For 18 crystals of space group Pbam, band gap, density and mean nearest-neighbour distance were computed at the r2SCAN level using the unnamed plane-wave code and are summarized in the table. The mean atomic mass is not a calculated quantity. It follows directly from the chemical formula.

```
crystal,band gap (eV),mean atomic mass (u),density (g/cm³),mean nearest-neighbour distance (Å)
Ca2Co2O5,0.00,31,4.6,1.9735
Sc2Pt3Si2,0.00,104,10.8,2.5276
Ca2Mn2O5,0.00,30,4.3,2.0033
LuRuB4,0.00,53,9.0,1.9608
Ca2Ir2O5,0.00,61,8.6,2.0565
Nb2Se5,0.28,83,4.6,2.4233
Nb2Pd3Se8,0.71,87,6.2,2.4792
Nb2Pd3S8,0.82,59,4.7,2.3620
Cd2SnO4,1.13,58,7.6,2.1286
Pb3O4,1.35,98,9.5,2.2265
Ca2PtO4,1.41,48,6.4,2.1197
Cd2SiO4,1.69,45,7.0,1.9358
HfCd2O4,2.02,67,8.6,2.1346
Nb2O5,3.04,38,3.7,1.8469
Zn2SiO4,3.08,32,5.8,1.8495
Al4Bi2O9,3.32,45,6.2,1.8530
Ca2SnO4,3.52,38,4.8,2.1536
Ta2O5,3.56,63,6.1,1.8571
```

In most cases the mean atomic mass is higher where the mean nearest-neighbour distance is larger. Ca2SnO4 deviates from this trend: its mean nearest-neighbour distance (2.1536 Å) exceeds that of Ta2O5 (1.8571 Å), yet its mean atomic mass (38 u) is lower than that of Ta2O5 (63 u). Despite similar mean nearest-neighbour distance (1.8495 Å for Zn2SiO4, 1.8571 Å for Ta2O5), the mean atomic mass differs markedly: 32 u against 63 u.